# Computed distance to the site's neighbours, substitution energy and change in volume per atom of arsenic-doped crystals

Below are 15 arsenic-doped crystals with their distance to the site's neighbours, substitution energy and change in volume per atom. All values are calculated: MACE-MPA-0, run in MACE 0.3.16.

```
crystal,crystal structure,defect,mean distance to neighbours (Å),substitution energy (eV),change in volume (%)
IrO2,P4_2/mnm,"As-doped, cell of 24 atoms",2.233,3.905,5.84
Al2O3,R-3c,"As-doped, cell of 40 atoms",2.258,12.296,7.68
GaN,wurtzite,"As-doped, cell of 36 atoms",2.284,3.627,4.68
BaTiO3,Amm2,"As-doped, cell of 40 atoms",2.343,7.936,5.82
BaSeS,Cc,"As-doped, cell of 24 atoms",2.381,0.794,1.34
CdGeP2,I-42d,"As-doped, cell of 32 atoms",2.393,0.753,0.48
Si2GeC,P3m1,"As-doped, cell of 36 atoms",2.410,-0.157,6.69
CdCu2GeS4,Pmn2_1,"As-doped, cell of 32 atoms",2.433,1.105,0.95
BaSrTi2O6,R3m,"As-doped, cell of 30 atoms",2.442,7.333,6.24
Si7Ge,Amm2,"As-doped, cell of 32 atoms",2.446,0.149,-0.27
Ge,P6_3/mmc,"As-doped, cell of 32 atoms",2.526,0.078,0.08
Cd2TeSe,P3m1,"As-doped, cell of 36 atoms",2.607,0.887,-1.12
W3Si5Ge,Imm2,"As-doped, cell of 27 atoms",2.679,1.356,0.86
Zr10Sn7,P-31m,"As-doped, cell of 34 atoms",2.699,-2.319,-1.25
TiTaSi2,Immm,"As-doped, +1% biaxial strain in the (010) plane, cell of 32 atoms",2.887,0.236,0.99
```

The distance to the site's neighbours is largest for As-doped TiTaSi2, with 2.887 Å, and smallest for As-doped IrO2, with 2.233 Å. A larger distance to the site's neighbours tends to go with a smaller change in volume per atom, though not in every case. As-doped TiTaSi2 and As-doped Si7Ge go against this. As-doped TiTaSi2 has the larger distance to the site's neighbours (2.887 Å against 2.446 Å), yet its change in volume per atom is larger: 0.99 % against −0.27 %. I also find As-doped Si2GeC and As-doped GaN out of line. With 2.410 Å for As-doped Si2GeC and 2.284 Å for As-doped GaN, As-doped Si2GeC has the larger distance to the site's neighbours. Its change in volume per atom, 6.69 %, is still larger than that of As-doped GaN, 4.68 %. I treat the defects as neutral and take the pure elements as the source and sink of atoms.